Table of band gap, maximum zone-centre phonon frequency without LO shift, mean nearest-neighbour distance and minimum optical phonon frequency for crystals that contain arsenic

Each row is one of 6 crystals that contain arsenic. The columns give the band gap, maximum zone-centre phonon frequency without LO shift, mean nearest-neighbour distance and minimum optical phonon frequency. These are calculated values (rSCAN, VASP).

| crystal | structure | band gap (eV) | max. phonon at Γ, no LO shift (cm⁻¹) | mean nearest-neighbour distance (Å) | min. optical phonon at Γ (cm⁻¹) |
|---|---|---|---|---|---|
| AlAs | wurtzite | 2.102 | 367.92 | 2.4552 | 77.2 |
| Al4SbAs3 | P-43m | 1.062 | 394.12 | 2.4988 | 91.2 |
| GaInAs2 | P-4m2 | 0.259 | 247.96 | 2.5179 | 48.9 |
| Al2SbAs | P-4m2 | 1.030 | 364.63 | 2.5364 | 86.8 |
| In2AsP | P-4m2 | 0.500 | 293.65 | 2.5864 | 56.7 |
| NbAs | I4_1md | 0.000 | 267.99 | 2.6283 | 146.0 |

Compare the maximum zone-centre phonon frequency without LO shift and band gap columns. Mostly, where the maximum zone-centre phonon frequency without LO shift is higher, the band gap is larger too. Take Al4SbAs3 and AlAs. The maximum zone-centre phonon frequency without LO shift of Al4SbAs3 is higher (394.12 cm⁻¹ vs. 367.92 cm⁻¹), but its band gap is smaller (1.062 eV vs. 2.102 eV). This goes against the trend. Similar maximum zone-centre phonon frequency without LO shift does not mean similar band gap. AlAs has 367.92 cm⁻¹ and Al2SbAs has 364.63 cm⁻¹. But the band gap is 2.102 eV for AlAs and 1.030 eV for Al2SbAs. Of all crystals in the table, AlAs has the largest band gap (2.102 eV). NbAs has the smallest band gap (0.000 eV). Group the crystals by whether they contain aluminium. The 3 that do have a mean band gap of 1.398 eV. Those that do not have a mean of 0.253 eV.